Calculations with rVV10 in VASP 6.6.1 gave the substitution energy and gap between filled and empty levels of the 7 selenium-doped crystals shown below.

<table>
<tr><th>crystal</th><th>crystal structure</th><th>defect</th><th>substitution energy (eV)</th><th>gap between filled and empty levels (eV)</th></tr>
<tr><td>AlB5N6</td><td>Cm</td><td>Se-doped, cell of 36 atoms</td><td>4.880</td><td>0.845</td></tr>
<tr><td>MgCl2</td><td>CdI2 type</td><td>Se-doped, +1% biaxial strain in the (0001) plane, cell of 54 atoms</td><td>3.387</td><td>0.474</td></tr>
<tr><td>MnCl2</td><td>R-3m</td><td>Se-doped, cell of 36 atoms</td><td>2.030</td><td>0.039</td></tr>
<tr><td>Pb3I5Br</td><td>P3m1</td><td>Se-doped, cell of 36 atoms</td><td>1.963</td><td>0.000</td></tr>
<tr><td>WMo3S8</td><td>P-6m2</td><td>Se-doped, cell of 36 atoms</td><td>0.682</td><td>0.769</td></tr>
<tr><td>Sb2S3</td><td>Pnma</td><td>Se-doped, cell of 40 atoms</td><td>0.292</td><td>1.149</td></tr>
<tr><td>WMoTe4</td><td>P-6m2</td><td>Se-doped, cell of 24 atoms</td><td>-0.626</td><td>0.713</td></tr>
</table>

No crystal in the table exceeds the substitution energy of Se-doped AlB5N6, which is 4.880 eV. None falls below that of Se-doped WMoTe4, which is -0.626 eV. The data give no clear trend of gap between filled and empty levels with substitution energy.

The defects are neutral. Their energies refer to atoms exchanged with the pure elements.